Crystals of three elements: bulk modulus, density and elastic constant C13

For 15 crystals of three elements I ran PBEsol calculations in the unnamed plane-wave code to get the bulk modulus, density and elastic constant C13. The values are in the table.

| crystal | bulk modulus (GPa) | density (g/cm³) | C13 (GPa) |
|---|---|---|---|
| Cu3Pd3Sn2 (P-6m2) | 151.76 | 10.4 | 118 |
| GaPd5P (P4/mmm) | 193.55 | 10.4 | 136 |
| TiAgRu2 (I-4m2) | 225.67 | 10.3 | 180 |
| Hf2SN2 (P6_3/mmc) | 179.94 | 9.9 | 106 |
| Cd2HgO3 (R-3m) | 109.51 | 8.8 | 94 |
| YTlO3 (R32) | 136.69 | 7.8 | 100 |
| TiMo2B6 (R-3m) | 295.65 | 6.6 | 194 |
| YGaN2 (P4/mmm) | 168.47 | 6.2 | 105 |
| LaLuO3 (P-6m2) | 110.28 | 6.1 | 53 |
| MgHgTe2 (R3m) | 38.64 | 5.9 | 26 |
| Zr2AlN (P6_3/mmc) | 151.76 | 5.8 | 96 |
| Ga2In5Sb7 (R3m) | 44.65 | 5.6 | 26 |
| GaIn6As7 (R3m) | 56.82 | 5.6 | 33 |
| CaRh2O6 (P-31m) | 100.82 | 5.1 | 67 |
| BeSeO4 (I-4) | 30.38 | 3.2 | 25 |

MgHgTe2 and Zr2AlN have nearly the same density (5.9 g/cm³ and 5.8 g/cm³), but clearly different elastic constants C13 (26 GPa and 96 GPa). As a rough rule, a higher density comes with a higher elastic constant C13 in these crystals. MgHgTe2 and CaRh2O6 do not fit the trend: density 5.9 g/cm³ against 5.1 g/cm³, yet elastic constant C13 26 GPa against 67 GPa, so the elastic constant C13 of MgHgTe2 is lower.